Progress table: formation energy and band gap of crystals that contain strontium

So far I have finished 17 crystals that contain strontium. The table shows their formation energy and band gap, all calculated with PW91 in SIESTA 5.4.2.

| crystal | formation energy (eV/atom) | band gap (eV) |
|---|---|---|
| KSrI3 (P4/mbm) | -1.8761 | 3.6 |
| Sr3ZrHf2O9 (Cmmm) | -3.4579 | 3.5 |
| Sr2ZrHfO6 (P4/mmm) | -3.4454 | 3.3 |
| SrCaZr2O6 (P4/mmm) | -3.3640 | 3.2 |
| SrH2 (Pnma) | -0.6989 | 3.1 |
| Sr2ZrTiO6 (P4/mbm) | -3.4035 | 1.9 |
| BaSrTi2O6 (I4mm) | -3.2908 | 1.8 |
| BaSrTi2O6 (P4/mmm) | -3.3259 | 1.7 |
| Sr2ScVO6 (I4/m) | -3.1683 | 1.4 |
| Sr4GeTe4Se (R3m) | -1.5363 | 1.1 |
| Sr3GaN3 (P6_3/m) | -0.9233 | 0.6 |
| Sr3AlN3 (P6_3/m) | -1.1297 | 0.5 |
| Sr2Cd5Pt5 (P-6m2) | -0.5306 | 0.0 |
| SrSi2Ge2 (P-3m1) | -0.1812 | 0.0 |
| SrCd2Si2 (P-3m1) | -0.0522 | 0.0 |
| Sr2NbSnO6 (P4/mmm) | -2.5934 | 0.0 |
| SrSi6 (Cmcm) | -0.1102 | 0.0 |

Among these results, Sr3ZrHf2O9 has the lowest formation energy (-3.4579 eV/atom) and SrCd2Si2 the highest formation energy (-0.0522 eV/atom). Broadly, a crystal with a higher formation energy has a smaller band gap in these results. The trend does not hold for KSrI3 and Sr2ZrTiO6. Although the formation energy of KSrI3 is higher (-1.8761 eV/atom compared with -3.4035 eV/atom), its band gap of 3.6 eV is larger than the 1.9 eV of Sr2ZrTiO6. I see a further case with SrH2 and Sr2NbSnO6: SrH2 has the higher formation energy (-0.6989 eV/atom, compared with -2.5934 eV/atom for Sr2NbSnO6), but its band gap is larger, at 3.1 eV against 0.0 eV. I compared SrCaZr2O6 and BaSrTi2O6 (P4/mmm), whose formation energy is almost the same at -3.3640 eV/atom and -3.3259 eV/atom. Their band gap, however, is clearly different, 3.2 eV for the first and 1.7 eV for the second.